Outward shift of the neighbours and maximum shift of a host atom for a set of nitrogen vacancies

For 10 nitrogen vacancies, outward shift of the neighbours and maximum shift of a host atom were calculated with UPET at the PET-OMat-S level, and the results are collected below.

```json
[
  {"crystal": "HfSi2N4", "crystal structure": "Pm", "defect": "N vacancy (site 2 of 8), cell of 27 atoms", "mean outward shift of neighbours (Å)": -0.030, "max. shift of a host atom (Å)": 0.330},
  {"crystal": "WMoN2", "crystal structure": "P6_3/mmc", "defect": "N vacancy, cell of 31 atoms", "mean outward shift of neighbours (Å)": -0.028, "max. shift of a host atom (Å)": 0.079},
  {"crystal": "YSc2InN4", "crystal structure": "I4/mmm", "defect": "N vacancy (next to 1 In, 4 Sc and 1 Y), cell of 31 atoms", "mean outward shift of neighbours (Å)": 0.032, "max. shift of a host atom (Å)": 0.310},
  {"crystal": "Al5GaN6", "crystal structure": "P31m", "defect": "N vacancy (site 2 of 3), cell of 35 atoms", "mean outward shift of neighbours (Å)": -0.008, "max. shift of a host atom (Å)": 0.016},
  {"crystal": "Si2GeN4", "crystal structure": "Cc", "defect": "N vacancy (site 1 of 4), cell of 27 atoms", "mean outward shift of neighbours (Å)": -0.034, "max. shift of a host atom (Å)": 0.197},
  {"crystal": "AlGa2N3", "crystal structure": "P6_3mc", "defect": "N vacancy (next to 3 Al and 1 Ga), cell of 47 atoms", "mean outward shift of neighbours (Å)": -0.008, "max. shift of a host atom (Å)": 0.118},
  {"crystal": "ScAl5N6", "crystal structure": "R3", "defect": "N vacancy (site 1 of 4), cell of 23 atoms", "mean outward shift of neighbours (Å)": -0.009, "max. shift of a host atom (Å)": 0.025},
  {"crystal": "Zr6CN3", "crystal structure": "R3", "defect": "N vacancy (site 1 of 3), cell of 29 atoms", "mean outward shift of neighbours (Å)": 0.068, "max. shift of a host atom (Å)": 0.096},
  {"crystal": "MgSiN2", "crystal structure": "Pna2_1", "defect": "N vacancy (site 2 of 2), cell of 31 atoms", "mean outward shift of neighbours (Å)": -0.018, "max. shift of a host atom (Å)": 0.057},
  {"crystal": "Si3N4", "crystal structure": "P6_3/m", "defect": "N vacancy (site 1 of 2), cell of 27 atoms", "mean outward shift of neighbours (Å)": -0.033, "max. shift of a host atom (Å)": 0.051}
]
```

Across these crystals, maximum shift of a host atom does not follow outward shift of the neighbours in any obvious way. The largest maximum shift of a host atom in the table belongs to the N vacancy in HfSi2N4, at 0.330 Å, and the smallest to the N vacancy in Al5GaN6, at 0.016 Å.